The defect formation energy, maximum gap near the Fermi level, maximum shift of a host atom and outward shift of the neighbours shown for these 12 point defects in crystals that contain selenium are calculated values, obtained with r2SCAN in VASP.

\begin{tabular}{lrrrrrr}
\hline
crystal & crystal structure & defect & defect formation energy (eV) & max. gap near the Fermi level (eV) & max. shift of a host atom (Å) & mean outward shift of neighbours (Å) \\
\hline
Sn3Se2S4 & – & Se vacancy, sheet, cell of 26 atoms & 1.7 & 0.94 & 0.57 & 0.1 \\
Al4TeSeS2 & – & S vacancy (site 2 of 2), sheet, cell of 31 atoms & 3.5 & 1.28 & 0.53 & -0.3 \\
Sn4Se3S5 & R3m & Se-on-S antisite (site 1 of 3), cell of 24 atoms & 0.1 & 0.91 & 0.03 & 0.0 \\
Mg2Pb2Se3S & Cm & S vacancy (next to 2 Mg and 4 Pb), cell of 31 atoms & 2.8 & 0.78 & 0.35 & -0.1 \\
Ga4TeSeS2 & – & Te-on-Se antisite, sheet, cell of 32 atoms & 0.8 & 1.78 & 0.07 & 0.1 \\
GaCd2AgSe4 & Pmn2\_1 & Ag vacancy, cell of 31 atoms & 1.2 & 1.19 & 0.24 & -0.2 \\
In2CdSe4 & P-42m & In-on-Cd antisite, cell of 28 atoms & 0.9 & 1.23 & 0.04 & 0.0 \\
Cd4TeSeS2 & Amm2 & Cd-on-Te antisite, cell of 32 atoms & 3.0 & 0.43 & 0.76 & -0.1 \\
Cd5Te4Se & R3m & Cd vacancy (site 3 of 5), cell of 29 atoms & 3.3 & 1.26 & 0.30 & 0.0 \\
Mg4ZnHgSe2S4 & Cm & Mg vacancy (site 3 of 4), cell of 23 atoms & 4.8 & 1.39 & 0.84 & 0.3 \\
MgPb2Se2S & P-3m1 & Pb-on-Mg antisite, cell of 24 atoms & 1.7 & 0.51 & 0.16 & 0.2 \\
WTeSe & – & Te vacancy, sheet, cell of 35 atoms & 2.0 & 1.19 & 0.23 & -0.1 \\
\hline
\end{tabular}

The largest maximum shift of a host atom in the table belongs to the Mg vacancy in Mg4ZnHgSe2S4, at 0.84 Å, and the smallest maximum shift of a host atom to the Se-on-S antisite in Sn4Se3S5, at 0.03 Å. Crystals with a larger maximum shift of a host atom tend to have a higher defect formation energy as well. One pair that goes against it is the Se vacancy in Sn3Se2S4 and the Cd vacancy in Cd5Te4Se. Although the Se vacancy in Sn3Se2S4 has the larger maximum shift of a host atom, 0.57 Å compared with 0.30 Å, its defect formation energy of 1.7 eV is lower than the 3.3 eV of the Cd vacancy in Cd5Te4Se. All defects here carry no charge. Their energies assume that atoms are exchanged with the pure elements.